**Results for crystals of space group P4/nmm: formation energy, density and lattice parameter a**

The table lists formation energy, density and lattice parameter a for 9 crystals of space group P4/nmm. We compute all values with PW91 in VASP.

| crystal | formation energy (eV/atom) | density (g/cm³) | a (Å) |
|---|---|---|---|
| WO3 | -2.248 | 6.71 | 5.37 |
| LaPdBiSb | -0.850 | 8.83 | 4.63 |
| LaAgBiSb | -0.700 | 8.58 | 4.53 |
| KAlGe | -0.234 | 2.92 | 4.32 |
| LaAlGe | -0.509 | 5.68 | 4.32 |
| NaAlGe | -0.221 | 3.12 | 4.19 |
| LiAlGe | -0.261 | 3.18 | 4.06 |
| ScHgC2 | 0.272 | 6.67 | 3.69 |
| ScAgC2 | 0.132 | 5.65 | 3.62 |

The lattice parameter a spans from 3.62 Å for ScAgC2 to 5.37 Å for WO3. We see a general tendency for a higher formation energy to go with a smaller lattice parameter a. Compare KAlGe with LiAlGe: the formation energy of KAlGe is higher (-0.234 eV/atom against -0.261 eV/atom), and still its lattice parameter a is larger, at 4.32 Å against 4.06 Å. Down one group of the periodic table the lattice parameter a increases step by step: LiAlGe 4.06 Å, NaAlGe 4.19 Å, KAlGe 4.32 Å. PW91 usually overestimates volumes slightly compared with measurement. The densities are therefore slightly too low.